Calculations with r2SCAN in VASP 6.6.1 give the surface energy, ionisation energy and mean nearest-neighbour distance of 15 films with (110) faces that contain nitrogen. The table collects the results.

| crystal | crystal structure | film | surface energy (J/m²) | ionisation energy (eV) | mean nearest-neighbour distance (Å) |
|---|---|---|---|---|---|
| BN(110) | zinc blende | 11.5 Å | 2.964 | 6.89 | 1.53 |
| Sc4InN5(110) | I4/mmm | 9.0 Å | 1.245 | 3.94 | 2.21 |
| LiSi2N3(110) | Cmc2_1 | 13.8 Å | 1.882 | 5.69 | 1.75 |
| Mg3BN3(110) | P4/mmm | 4.4 Å | 0.845 | 4.29 | 1.75 |
| YScInN3(110) | I4mm | 4.7 Å | 1.017 | 3.65 | 2.23 |
| InN(110) | zinc blende | 8.9 Å | 1.531 | 5.32 | 2.12 |
| Si2N2O(110) | Cmc2_1 | 4.7 Å | 2.008 | 7.00 | 1.63 |
| Ge2N2O(110) | Cmc2_1 | 19.7 Å | 1.508 | 6.82 | 1.78 |
| Al2InN3(110) | Cmc2_1 | 14.7 Å | 2.064 | 5.53 | 1.91 |
| NbN(110) | I4_1md | 6.1 Å | 2.971 | 2.93 | 2.13 |
| GaN(110) | rock salt | 10.5 Å | 2.095 | 4.88 | 2.04 |
| YN(110) | rock salt | 8.6 Å | 2.540 | 2.65 | 2.33 |
| ScN(110) | zinc blende | 6.8 Å | 1.720 | 3.74 | 2.04 |
| TaNO(110) | P2_1/c | 3.5 Å | 1.478 | 5.90 | 1.92 |
| ScInN2(110) | P4/mmm | 6.8 Å | 1.127 | 3.84 | 2.25 |

- In this table, the mean nearest-neighbour distance and the surface energy show no clear relation.
- The surface energy spans a range from 0.845 J/m² for Mg3BN3(110) to 2.971 J/m² for NbN(110).
- We may divide the table into two groups. The 4 crystals that contain scandium have a mean surface energy of 1.277 J/m². The others have one of 1.990 J/m².